**Ionisation energy, electron affinity and minimum direct gap in a set of films with (110) faces**

Here are 9 films with (110) faces. For each one the table gives the ionisation energy, electron affinity and minimum direct gap. These are calculated values, from PBE+D3(BJ) runs in SIESTA 5.4.2.

| crystal | crystal structure | film | ionisation energy (eV) | electron affinity (eV) | minimum direct gap (eV) |
|---|---|---|---|---|---|
| Ba2AgSb(110) | Heusler | 8.9 Å | 2.36 | 2.190 | 0.3 |
| AlP(110) | zinc blende | 9.7 Å | 5.56 | 4.583 | 1.3 |
| InP(110) | zinc blende | 8.3 Å | 5.07 | 3.699 | 1.4 |
| CaGeN2(110) | I-42d | 7.7 Å | 4.27 | 2.466 | 1.8 |
| SnC(110) | zinc blende | 7.1 Å, H-capped | 4.58 | 2.362 | 2.2 |
| KNa2Cl3(110) | – | 8 Å, Na at the surface | 5.85 | 2.339 | 3.5 |
| Li2O(110) | antifluorite | 11.5 Å | 4.85 | 1.058 | 3.8 |
| KCl(110) | – | 8 Å, K at the surface | 5.28 | 0.738 | 4.5 |
| Rb2KCl3(110) | – | 8 Å, Rb at the surface | 5.01 | 0.323 | 4.7 |

Here minimum direct gap and electron affinity mostly move in opposite directions. A larger minimum direct gap usually comes with a smaller electron affinity. CaGeN2(110) is an exception. Its minimum direct gap is larger than that of Ba2AgSb(110) (1.8 eV against 0.3 eV). Yet its electron affinity is larger: 2.466 eV against 2.190 eV. Rb2KCl3(110) has the largest minimum direct gap in the table, at 4.7 eV. Ba2AgSb(110) has the smallest minimum direct gap, at 0.3 eV.